## Calculated effective electron mass and band gap of crystals of four elements

Listed: effective electron mass and band gap of 6 crystals of four elements, computed with optB88-vdW in SIESTA. A separate PBE relaxation preceded these calculations. No calculation was needed for the mean atomic mass, which follows directly from the formula.

```json
[
  {"crystal": "Sc2AlGaO6", "structure": "Cm", "electron mass (mₑ)": 0.555, "band gap (eV)": 2.7, "mean atomic mass (u)": 28.26},
  {"crystal": "ScAlGa2N4", "structure": "R3m", "electron mass (mₑ)": 0.349, "band gap (eV)": 1.2, "mean atomic mass (u)": 33.43},
  {"crystal": "Ga2InBN4", "structure": "Pm", "electron mass (mₑ)": 0.181, "band gap (eV)": 1.3, "mean atomic mass (u)": 40.14},
  {"crystal": "NaLiTa2O6", "structure": "R3", "electron mass (mₑ)": 0.894, "band gap (eV)": 3.3, "mean atomic mass (u)": 48.78},
  {"crystal": "Ba2ZrTiO6", "structure": "P4/mmm", "electron mass (mₑ)": 0.631, "band gap (eV)": 2.2, "mean atomic mass (u)": 50.97},
  {"crystal": "AlGaIn4P6", "structure": "Pm", "electron mass (mₑ)": 0.079, "band gap (eV)": 0.8, "mean atomic mass (u)": 61.82}
]
```

Of all entries, NaLiTa2O6 has the largest band gap (3.3 eV) and AlGaIn4P6 the smallest (0.8 eV). A larger effective electron mass mostly goes with a larger band gap here. The trend is not followed by ScAlGa2N4 and Ga2InBN4. The effective electron mass of ScAlGa2N4 is larger (0.349 mₑ, against 0.181 mₑ for Ga2InBN4), while the band gap of ScAlGa2N4, at 1.2 eV, is smaller than the 1.3 eV of Ga2InBN4. The 3 crystals that contain oxygen have a mean band gap of 2.7 eV, the others a mean of 1.1 eV.